The table holds net spin moments per atom for 13 crystals of three elements. The values come from BLYP calculations run in VASP. Structures had been relaxed with PBEsol before these calculations. The formula alone determines the mean atomic mass given in the table.

| crystal | mean atomic mass (u) | net moment per atom (μB) |
|---|---|---|
| FeIr3Sn4 (R3) | 138.42 | 0.164 |
| Fe4CoPt5 (P4/mmm) | 125.77 | 1.486 |
| TiFeTe4 (P2/m) | 102.35 | 0.141 |
| Fe3Cu3Sb2 (P-4m2) | 75.21 | 0.802 |
| CaMnSn (P4/nmm) | 71.24 | 1.181 |
| Mn2Fe3Co3 (Pmma) | 56.78 | 1.849 |
| Mn2Fe3Co3 (Pmmm) | 56.78 | 1.965 |
| Nb3CrS6 (P6_322) | 52.31 | 0.301 |
| CuSeO4 (Cmcm) | 34.42 | 0.168 |
| FeSeO4 (Cmcm) | 33.14 | 0.341 |
| MnSeO4 (Cmcm) | 32.98 | 0.834 |
| FeBO3 (R-3c) | 22.93 | 0.000 |
| Li2MnO2 (Immm) | 20.16 | 0.600 |

- The largest net spin moment per atom in the table belongs to Mn2Fe3Co3 (Pmmm) (1.965 μB), the smallest to FeBO3 (0.000 μB).
- Net spin moment per atom does not follow mean atomic mass in any clear way across these crystals.
- The mean net spin moment per atom is 1.767 μB among the 3 crystals that contain cobalt and 0.453 μB among the rest.